**Results for crystals that contain nitrogen: formation energies**

Below are the calculated formation energies of 20 crystals that contain nitrogen. The calculations used RPA@r2SCAN as implemented in VASP 6.6.1. The geometries of the crystals come from an earlier relaxation with r2SCAN. The mean atomic mass depends only on the formula of a crystal and is therefore not part of the calculated results.

| crystal | mean atomic mass (u) | formation energy (eV/atom) |
|---|---|---|
| W3PN2 (P-62c) | 102 | 0.089 |
| TaMoN2 (P-6m2) | 76 | -0.731 |
| TaNb2CN2 (Amm2) | 68 | -0.938 |
| CaHfN2 (I4_1/amd) | 62 | -1.576 |
| ZrCdN2 (P3m1) | 58 | -0.823 |
| Sc2TaN3O (Immm) | 47 | -1.571 |
| Ti2GaN (R3m) | 45 | -1.189 |
| InSiCN (P3m1) | 42 | -0.147 |
| TiNbN2 (R-3m) | 42 | -1.422 |
| GaN (P4_2/mnm) | 42 | -0.575 |
| ScGaN2 (R-3m) | 36 | -1.101 |
| GaAlN2 (P3m1) | 31 | -1.118 |
| Ti3CN2 (P-3m1) | 31 | -1.509 |
| ZnAlNO (Pmc2_1) | 31 | -1.732 |
| Al6AsN5 (P31m) | 26 | -1.274 |
| CaAlNO (Pmc2_1) | 24 | -2.206 |
| Ti2CN4 (P-3m1) | 23 | -0.790 |
| AlN (NiAs type) | 20 | -1.282 |
| Si3CN4 (Pm) | 19 | -0.388 |
| Li3N (ReO3 type) | 9 | -0.438 |

Knowing the formation energy of a crystal in this set says little about its mean atomic mass. Among these crystals, W3PN2 has the highest formation energy, 0.089 eV/atom, and CaAlNO has the lowest, -2.206 eV/atom.